### Results for magnesium vacancies: maximum atomic spin moment and gap between filled and empty levels

Using VASP 6.6.1 with LAK, I calculated the maximum atomic spin moment and gap between filled and empty levels of 6 magnesium vacancies, as listed below. All structures had been relaxed with PBEsol first, and the calculations here were done on those.

| crystal | crystal structure | defect | max. spin moment of an atom (μB) | gap between filled and empty levels (eV) |
|---|---|---|---|---|
| MgZnO2 | R-3m | Mg vacancy, +2.4% biaxial strain in the (0001) plane, cell of 27 atoms | 0.18 | 0.000 |
| KMgF3 | cubic perovskite | Mg vacancy, cell of 39 atoms | 0.21 | 0.000 |
| Mg2ZnO3 | C2/m | Mg vacancy (site 1 of 2), cell of 23 atoms | 0.29 | 0.000 |
| Mg2SiGeO6 | R3 | Mg vacancy (site 1 of 2), cell of 39 atoms | 0.31 | 0.017 |
| MgGeO3 | R-3 | Mg vacancy, cell of 39 atoms | 0.31 | 0.036 |
| Cs2Mg2I3Br3 | P-6m2 | Mg vacancy, cell of 29 atoms | 0.34 | 0.174 |

In terms of maximum atomic spin moment, the Mg vacancy in Cs2Mg2I3Br3 was at the top with 0.34 μB and the Mg vacancy in MgZnO2 at the bottom with 0.18 μB. Crystals with a larger gap between filled and empty levels mostly had a larger maximum atomic spin moment as well.